Computed volumes per atom of selected crystals of space group R-3m

UPET calculations at the PET-OMAD-S level gave the volumes per atom of 10 crystals of space group R-3m shown in the table. The mean atomic mass is not a result of the calculations. It follows directly from the chemical formula.

```
crystal	volume per atom (Å³)	mean atomic mass (u)
ZrVN2	10.074	42.55
NiIrSi4	14.181	60.54
Li4NCl	12.344	12.87
ZrMoGe2	17.884	83.11
Tl2BrCl	33.362	131.03
Si2Ge3	21.536	54.81
MgZrN2	11.305	35.89
AlMoN2	8.971	37.74
Bi4S3	27.347	133.16
Sr2BrN	23.743	67.29
```

- For most crystals in the table, a higher mean atomic mass corresponds to a larger volume per atom.
- This does not hold for ZrVN2 and Li4NCl: ZrVN2 has the higher mean atomic mass of the two, 42.55 u compared with 12.87 u, while its volume per atom of 10.074 Å³ is smaller than the 12.344 Å³ of Li4NCl.
- Of the crystals in the table, 5 contain nitrogen. Their mean volume per atom is 13.287 Å³, while that of the others is 22.862 Å³.
- Tl2BrCl has the largest volume per atom (33.362 Å³) and AlMoN2 the smallest (8.971 Å³).